# Point defects in crystals that contain nitrogen: outward shift of the neighbours, density of states near the Fermi level and maximum shift of a host atom

Here the outward shift of the neighbours, density of states near the Fermi level and maximum shift of a host atom of 13 point defects in crystals that contain nitrogen are shown. Each value was calculated in the unnamed plane-wave code, with PBE as the method.

| crystal | crystal structure | defect | mean outward shift of neighbours (Å) | DOS within 0.4 eV of the Fermi level (states/eV per atom) | max. shift of a host atom (Å) |
|---|---|---|---|---|---|
| W3Mo5N8 | Cm | W-on-Mo antisite (site 3 of 3), cell of 32 atoms | -0.01 | 0.40 | 0.02 |
| Zr2Ti3N5 | R-3m | Zr-on-Ti antisite (site 1 of 2), cell of 40 atoms | 0.06 | 0.38 | 0.07 |
| Mg6Zn2BN | P4/mmm | B-on-Zn antisite, cell of 40 atoms | -0.15 | 0.34 | 0.64 |
| HfN | rock salt | N vacancy, cell of 31 atoms | -0.01 | 0.33 | 0.03 |
| ZrHfN2 | C2/m | N vacancy (next to 4 Hf and 2 Zr), cell of 31 atoms | 0.04 | 0.33 | 0.06 |
| ZrHfTiN3 | Imm2 | Hf vacancy, cell of 29 atoms | 0.09 | 0.29 | 0.18 |
| Zr7HfN8 | C2/m | Zr vacancy (site 1 of 4), cell of 31 atoms | 0.09 | 0.28 | 0.14 |
| Zr5C2N3 | R-3m | C-on-N antisite (site 2 of 2), cell of 40 atoms | -0.01 | 0.26 | 0.02 |
| ZrHf3N4 | Imm2 | Hf-on-Zr antisite, cell of 40 atoms | -0.02 | 0.25 | 0.02 |
| In2AsN | R3m | In vacancy (3-fold site), −2% biaxial strain in the (0001) plane, cell of 27 atoms | 0.42 | 0.23 | 0.43 |
| Zr4HfC2N3 | R3m | Zr vacancy (site 2 of 4), cell of 29 atoms | 0.14 | 0.21 | 0.14 |
| HfWN2 | P-6m2 | Hf-on-W antisite, cell of 36 atoms | 0.06 | 0.16 | 0.06 |
| Ta2NbVN4 | Cm | V-on-Ta antisite (site 1 of 2), cell of 24 atoms | -0.02 | 0.14 | 0.04 |

Of all crystals in the table, the W-on-Mo antisite in W3Mo5N8 has the highest density of states near the Fermi level, 0.40 states/eV per atom, while the V-on-Ta antisite in Ta2NbVN4 has the lowest density of states near the Fermi level, 0.14 states/eV per atom. If the outward shift of the neighbours and the density of states near the Fermi level of the crystals are compared, no clear pattern is found.